Table of density and volume per atom for crystals of two elements

The values of density and volume per atom shown here for 14 crystals of two elements come from PET-OMat-S+D3(BJ) calculations carried out in UPET 0.3.1. The mean atomic mass is not a calculated result. It follows directly from the chemical formula.

| crystal | density (g/cm³) | mean atomic mass (u) | volume per atom (Å³) |
|---|---|---|---|
| AlN (WC type) | 3.9 | 20 | 8.689 |
| NiO2 (P-3m1) | 5.0 | 30 | 9.988 |
| NiO2 (R-3m) | 4.7 | 30 | 10.574 |
| SnO2 (P4_2/mnm) | 6.7 | 50 | 12.420 |
| LuN (rock salt) | 12.0 | 94 | 13.088 |
| GaO (Immm) | 5.2 | 43 | 13.713 |
| CF4 (C2/c) | 2.1 | 18 | 13.806 |
| BeSe (NiAs type) | 5.1 | 44 | 14.248 |
| SrH2 (Pnma) | 3.5 | 30 | 14.358 |
| CuCl (P4_2/ncm) | 4.1 | 49 | 20.243 |
| HgSe (P3_221) | 9.0 | 140 | 25.900 |
| BiTe (P-3m1) | 8.2 | 168 | 33.880 |
| AsI3 (R-3) | 5.2 | 114 | 36.389 |
| CI4 (C2/c) | 4.7 | 104 | 36.665 |

- There is a general tendency here: where the mean atomic mass is higher, the volume per atom is usually larger as well.
- One exception is SnO2 against SrH2: SnO2 has the higher mean atomic mass (50 u against 30 u), yet its volume per atom is smaller, at 12.420 Å³ compared with 14.358 Å³.
- Taking only the 4 crystals that contain oxygen, the mean volume per atom is 11.674 Å³. For the others it is 21.727 Å³.
- CI4 has the largest volume per atom in the table, at 36.665 Å³, while AlN has the smallest volume per atom, at 8.689 Å³.